## Data set of films with (10-10) faces with work function, surface energy and density of states near the Fermi level

With PBEsol in Quantum ESPRESSO, the work function, surface energy and density of states near the Fermi level were calculated for 12 films with (10-10) faces. The table collects the results.

| crystal | crystal structure | film | work function (eV) | surface energy (J/m²) | DOS within 0.2 eV of the Fermi level (states/eV per atom) |
|---|---|---|---|---|---|
| Ta2C(10-10) | CdI2 type | 10.7 Å | 3.7 | 3.9 | 0.69 |
| ZrHf2CN2(10-10) | P-3m1 | 5.6 Å | 3.8 | 3.1 | 0.50 |
| Ti2NbN3(10-10) | P-3m1 | 7.8 Å | 4.0 | 2.8 | 0.53 |
| MoB2(10-10) | P6_3/mmc | 7.6 Å | 4.5 | 3.1 | 0.34 |
| Tc(10-10) | hcp | 4.7 Å | 4.6 | 2.9 | 1.16 |
| ZnCoTe2(10-10) | P-3m1 | 10.9 Å | 4.7 | 0.4 | 0.50 |
| LiTiS2(10-10) | P-3m1 | 5.9 Å | 4.7 | 0.8 | 0.77 |
| NbSiC2(10-10) | P6_3mc | 8.3 Å | 4.8 | 1.7 | 0.33 |
| Ni3Mo2P(10-10) | P6_3/mmc | 12.2 Å | 4.8 | 2.9 | 1.07 |
| CoCu(10-10) | P-3m1 | 4.3 Å | 4.9 | 2.2 | 0.87 |
| Pd(10-10) | hcp | 9.4 Å | 5.3 | 1.7 | 1.66 |
| AuPd(10-10) | R-3m | 4.1 Å | 5.4 | 1.6 | 1.04 |

Across the table, a smaller work function is mostly found in crystals whose surface energy is higher. Against this tendency, CoCu(10-10) has a higher surface energy than ZnCoTe2(10-10) (2.2 J/m² against 0.4 J/m²) but a larger work function (4.9 eV against 4.7 eV).

Pd(10-10) and LiTiS2(10-10) form a further exception. The surface energy of Pd(10-10), 1.7 J/m², is higher than the 0.8 J/m² of LiTiS2(10-10), whereas the work function of Pd(10-10), 5.3 eV, is larger than the 4.7 eV of LiTiS2(10-10). The highest surface energy in the table belongs to Ta2C(10-10), at 3.9 J/m², and the lowest to ZnCoTe2(10-10), at 0.4 J/m².